The following table covers 13 crystals that contain germanium. It shows their calculated minimum direct gaps, obtained with revPBE in GPAW. A different method, PBE, was used to relax the structures first. Keep in mind that the mean atomic mass is fixed by the formula. It is not an outcome of the calculations.

```
crystal,structure,minimum direct gap (eV),mean atomic mass (u)
Ge2Bi2Te5,Cm,0.37,133.47
HfGeO4,P-4m2,1.04,52.52
In4GeO8,C2/m,1.20,50.76
TiGeO4,Cmmm,1.25,30.75
ZnGeO2,Cmc2_1,2.04,42.50
GeSiC2,R3m,2.05,31.18
TiGe2SnO6,Pmm2,2.06,40.78
Ge2N2O,Cmc2_1,2.81,37.85
MgCdSiGeO6,R3,2.95,33.34
Sc4GeO8,C2/m,3.51,29.27
TiGeO4,F-43m,4.35,30.75
SiGeO4,C222_1,4.43,27.45
Si2GeO6,C222,4.70,24.98
```

Of all the crystals here, Si2GeO6 has the largest minimum direct gap, with 4.70 eV. The smallest minimum direct gap is found for Ge2Bi2Te5, with 0.37 eV. Most crystals with a higher mean atomic mass have a smaller minimum direct gap. This is a tendency, not a strict rule. Ge2N2O and TiGeO4 (Cmmm) go against this tendency. Ge2N2O has the higher mean atomic mass of the two (37.85 u and 30.75 u), but its minimum direct gap of 2.81 eV is larger than that of TiGeO4 (Cmmm), which is 1.25 eV. GeSiC2 and TiGeO4 (F-43m) have nearly the same mean atomic mass, 31.18 u and 30.75 u. Their values of minimum direct gap, however, differ clearly: 2.05 eV against 4.35 eV.